Crystals of space group P4/mmm compared by c-axis Drude plasma energy, longitudinal speed of sound, Young's modulus and transverse speed of sound

Each row of the table belongs to one of 13 crystals of space group P4/mmm and shows its c-axis Drude plasma energy, longitudinal speed of sound, Young's modulus and transverse speed of sound, as the unnamed code calculates them with r2SCAN.

| crystal | c-axis Drude plasma energy (eV) | longitudinal speed of sound (km/s) | Young's modulus (GPa) | transverse speed of sound (km/s) |
|---|---|---|---|---|
| TiGa | 4.4 | 6.07 | 197 | 3.55 |
| TaWGe4 | 2.6 | 5.61 | 338 | 3.50 |
| TaAl2Ru3 | 4.7 | 6.23 | 325 | 3.49 |
| TiTaAl2 | 5.2 | 5.87 | 200 | 3.31 |
| Ru2SiGe | 5.2 | 6.34 | 267 | 3.22 |
| NiRuSi4 | 4.6 | 6.65 | 143 | 3.11 |
| NbMo | 6.6 | 5.87 | 208 | 2.87 |
| PtWMo2 | 7.9 | 5.45 | 323 | 2.83 |
| NbW3 | 7.1 | 5.24 | 329 | 2.77 |
| Ti3Cu2Mo | 3.7 | 5.45 | 114 | 2.46 |
| Cu2AgRh | 5.6 | 4.68 | 123 | 2.07 |
| Ta3Nb | 8.8 | 4.32 | 159 | 2.00 |
| Nb3W | 8.1 | 4.74 | 96 | 1.75 |

- Of all entries, Ta3Nb has the highest c-axis Drude plasma energy, at 8.8 eV, and TaWGe4 the lowest c-axis Drude plasma energy, at 2.6 eV.
- The c-axis Drude plasma energy and the transverse speed of sound tend to move in opposite directions: a higher c-axis Drude plasma energy usually comes with a lower transverse speed of sound.
- TiTaAl2 runs against this tendency: its c-axis Drude plasma energy is higher than that of Ti3Cu2Mo (5.2 eV against 3.7 eV), yet its transverse speed of sound is higher (3.31 km/s against 2.46 km/s).
- Compare PtWMo2 with Cu2AgRh as well. Here the higher c-axis Drude plasma energy belongs to PtWMo2 (7.9 eV, while Cu2AgRh has 5.6 eV), and still PtWMo2 shows a higher transverse speed of sound, namely 2.83 km/s against 2.07 km/s.